### Films with (101) faces that contain silicon: density of states near the Fermi level and surface energy

Here are 9 films with (101) faces that contain silicon, each with its density of states near the Fermi level and surface energy as calculated by PBEsol. The calculations were run in Quantum ESPRESSO.

| crystal | crystal structure | film | DOS within 0.2 eV of the Fermi level (states/eV per atom) | surface energy (J/m²) |
|---|---|---|---|---|
| NiRuSi4(101) | P4/mmm | 9.5 Å | 0.52 | 1.39 |
| LaMn2Si2(101) | I4/mmm | 3.7 Å | 0.85 | 2.00 |
| Nb4CoSi(101) | P4/mcc | 7.7 Å | 1.08 | 2.72 |
| Co5Si3Ge2(101) | P4/mmm | 10.8 Å | 0.63 | 1.52 |
| CoNiSi4(101) | P4/mmm | 9.2 Å | 0.22 | 1.52 |
| Ta2Si(101) | I4/mcm | 9.7 Å | 0.83 | 2.88 |
| CoPtSi4(101) | P4/mmm | 12.8 Å | 0.27 | 1.27 |
| Pt2Si(101) | I4/mmm | 9.8 Å | 0.28 | 1.53 |
| Zr2Si(101) | I4/mcm | 8.2 Å | 0.88 | 2.20 |

Crystals with a higher density of states near the Fermi level tend to have a higher surface energy as well. The tendency does not hold everywhere. Compared with Ta2Si(101), Zr2Si(101) has a higher density of states near the Fermi level (0.88 states/eV per atom against 0.83 states/eV per atom) but a lower surface energy (2.20 J/m² against 2.88 J/m²). The density of states near the Fermi level ranges from 0.22 states/eV per atom for CoNiSi4(101) up to 1.08 states/eV per atom for Nb4CoSi(101).